The following table collects calculated minimum optical phonon frequency, mean nearest-neighbour distance and maximum zone-centre phonon frequency without LO shift for 20 crystals of four elements. We obtain them with PET-OMAD-S in UPET.

| crystal | min. optical phonon at Γ (cm⁻¹) | mean nearest-neighbour distance (Å) | max. phonon at Γ, no LO shift (cm⁻¹) |
|---|---|---|---|
| ZrTi2NbSi8 (Amm2) | 151.3 | 2.51 | 449.8 |
| YSc2InN4 (R3m) | 102.3 | 2.29 | 623.0 |
| Ga3In2As4N (R3m) | 29.2 | 2.36 | 569.7 |
| ScGaInN3 (Cm) | 88.7 | 2.03 | 661.2 |
| Y6GaInN8 (C2/m) | −49.2 | 2.35 | 581.5 |
| Y3Mg3CuAg2 (Amm2) | 50.6 | 2.83 | 283.3 |
| SrCaW2Se6 (P4/mmm) | −95.0 | 2.65 | 334.1 |
| Ga2B2SbN3 (Amm2) | −35.1 | 1.66 | 1785.2 |
| GaIn2Te2Se (P3m1) | 60.5 | 2.93 | 126.2 |
| NaSeCN (R3m) | 51.2 | 1.69 | 2033.2 |
| Ga2InSbN2 (P3m1) | 35.7 | 2.13 | 604.4 |
| HfNbAlC (P-3m1) | 65.2 | 2.37 | 625.1 |
| TaNbW2Se8 (Cmmm) | 15.4 | 2.49 | 314.8 |
| K2GaBO4 (F-43m) | −206.2 | 1.93 | 1012.1 |
| AlGaInSb3 (Imm2) | 43.5 | 2.69 | 312.5 |
| HfTi2MoSi4 (Pmmm) | −78.9 | 2.56 | 388.1 |
| Ta2W3Si5Ge5 (Cm) | 78.4 | 2.64 | 363.1 |
| Cu2HgSnTe4 (I-42m) | 32.1 | 2.62 | 180.5 |
| Ba2LaNbO6 (C2/m) | 63.5 | 2.17 | 725.2 |
| ZrHfW2Mo2 (Imm2) | 126.4 | 2.81 | 306.7 |

The minimum optical phonon frequency ranges from −206.2 cm⁻¹ for K2GaBO4 to 151.3 cm⁻¹ for ZrTi2NbSi8. In this table, the minimum optical phonon frequency and the mean nearest-neighbour distance show no clear relation. Although the minimum optical phonon frequency of Y3Mg3CuAg2 (50.6 cm⁻¹) almost equals that of NaSeCN (51.2 cm⁻¹), their mean nearest-neighbour distances differ clearly: 2.83 Å against 1.69 Å.

Where the table gives a negative frequency, the mode is in fact imaginary. The structure then does not sit at a stable point in this form. Calculations of this kind do not show whether all of these crystals can be made, and some of them exist only on paper.